### Mean nearest-neighbour distance, formation energy and maximum zone-centre phonon frequency without LO shift of crystals of space group P3m1

Listed below are 14 crystals of space group P3m1. Their mean nearest-neighbour distance, formation energy and maximum zone-centre phonon frequency without LO shift were calculated in VASP 6.6.1 with PBEsol.

| crystal | mean nearest-neighbour distance (Å) | formation energy (eV/atom) | max. phonon at Γ, no LO shift (cm⁻¹) |
|---|---|---|---|
| ZrHfSO | 2.4114 | -1.9944 | 367.8 |
| Al5InN6 | 1.9037 | -1.1878 | 838.3 |
| LiCuIBr | 2.4994 | -0.9384 | 304.1 |
| Cd3HgSe4 | 2.6415 | -0.4659 | 191.3 |
| Cd3Te2Se | 2.7317 | -0.4219 | 180.7 |
| Cd4Te3Se | 2.7438 | -0.4088 | 182.7 |
| InAgS2 | 2.4531 | -0.3378 | 317.4 |
| Cd3HgTe4 | 2.8130 | -0.3131 | 156.1 |
| AuPdSnBi | 2.7650 | -0.2782 | 177.4 |
| AlIn3As3P | 2.5285 | -0.2409 | 410.2 |
| ZrSi7C8 | 1.9078 | -0.1695 | 907.9 |
| TiSiGeC | 2.0573 | -0.0104 | 669.3 |
| SiGe7 | 2.4344 | 0.0130 | 381.7 |
| MnSiSb2 | 2.5926 | 0.3896 | 364.3 |

Of all entries, ZrSi7C8 has the highest maximum zone-centre phonon frequency without LO shift and Cd3HgTe4 the lowest maximum zone-centre phonon frequency without LO shift, with 907.9 cm⁻¹ and 156.1 cm⁻¹. Maximum zone-centre phonon frequency without LO shift tends to fall as mean nearest-neighbour distance rises in this table. Against the trend, AlIn3As3P has a larger mean nearest-neighbour distance than ZrHfSO, 2.5285 Å against 2.4114 Å, while its maximum zone-centre phonon frequency without LO shift of 410.2 cm⁻¹ is higher than the 367.8 cm⁻¹ of ZrHfSO. The tendency also fails for MnSiSb2 and LiCuIBr: with a larger mean nearest-neighbour distance than LiCuIBr (2.5926 Å against 2.4994 Å), MnSiSb2 still has a higher maximum zone-centre phonon frequency without LO shift (364.3 cm⁻¹ against 304.1 cm⁻¹). Crystals that contain cadmium (4 of them) average 177.7 cm⁻¹ in maximum zone-centre phonon frequency without LO shift, against 473.8 cm⁻¹ for the others.